Effective electron mass and band gap in a set of crystals that contain tin

For 10 crystals that contain tin, the effective electron mass and band gap were calculated with optB88-vdW using SIESTA. The results are collected in the following table. The geometries were not optimized with the present method. They had been relaxed with PBEsol in advance. Mean atomic masses are also listed. They follow from the formula of each crystal rather than from the calculations.

```
crystal              electron mass (mₑ)  band gap (eV)  mean atomic mass (u)
BaSr2Sn3O9 (P4/mmm)                0.17          0.893                    54
CaSn3Pb2O9 (P4mm)                  0.23          1.021                    64
NaLaSn2O6 (P4/mmm)                 0.20          1.452                    50
ZrSn2Pb3O9 (P4mm)                  0.36          1.677                    73
ZrSn2PbO6 (Fm-3m)                  0.27          1.862                    63
HfSiSn2O8 (P2/m)                   0.29          1.993                    48
HfSn3O8 (P2)                       0.27          2.158                    55
SnSiO4 (C222_1)                    0.55          2.955                    35
Zr2HfSnO8 (I-42m)                  0.81          3.715                    51
Sr2ZrSnO6 (I4/m)                   0.50          4.005                    48
```

Of all crystals listed, Sr2ZrSnO6 shows the largest band gap (4.005 eV). At the other end of the range stands BaSr2Sn3O9, with 0.893 eV. The data suggest that band gap and effective electron mass are linked, in the sense that a larger effective electron mass is mostly found together with a larger band gap. The trend does not hold for all pairs. The band gap of HfSn3O8 is larger than that of ZrSn2Pb3O9 (2.158 eV against 1.677 eV), but its effective electron mass is smaller (0.27 mₑ against 0.36 mₑ). Averaged over the 4 crystals that contain zirconium, the band gap is 2.815 eV. The average for the other crystals is 1.745 eV.